## Calculated formation energy, transverse speed of sound and density of crystals that contain tungsten

For 16 crystals that contain tungsten, we calculated the formation energy, transverse speed of sound and density with PET-OMAD-S, using UPET 0.3.1. The results are collected in the table below.

```
crystal,structure,formation energy (eV/atom),transverse speed of sound (km/s),density (g/cm³)
TaNbW2,F-43m,-0.0502,2.0,16.134
TaW3N4,Amm2,-0.5731,3.0,15.970
W4Mo3,I4/mmm,-0.0044,2.6,15.625
NbWMo2,Cmmm,-0.0373,2.7,12.224
VWC,Pmn2_1,-0.3576,3.4,11.917
HfTiWC3,P3m1,-0.6660,3.9,11.534
TiWN,P4/nmm,-0.4317,2.9,11.520
Nb3W,R-3m,-0.0053,1.8,11.302
W3Si5Ge,Cm,-0.3648,4.0,10.349
V2WN3,P-62c,-1.1465,4.7,10.122
WMoSi2Ge2,Amm2,-0.3116,4.0,9.454
Zr3Ru2WSi3,Amm2,-0.8712,3.4,8.683
ZrWSi3Ge,Amm2,-0.3563,3.5,7.954
TiWSi4,Cmme,-0.4846,3.7,6.999
WSnTeSe3,C2/m,-0.2142,1.5,6.835
WSnSe4,Imma,-0.2993,1.6,6.825
```

In most cases, the crystal with the higher transverse speed of sound has the lower formation energy. An example that does not fit is WMoSi2Ge2, whose transverse speed of sound (4.0 km/s) is higher than that of TaW3N4 (3.0 km/s), although its formation energy (-0.3116 eV/atom) is higher than that of TaW3N4 (-0.5731 eV/atom). A further exception is W3Si5Ge compared with Zr3Ru2WSi3. The transverse speed of sound of W3Si5Ge is higher (4.0 km/s versus 3.4 km/s), while its formation energy is higher (-0.3648 eV/atom versus -0.8712 eV/atom).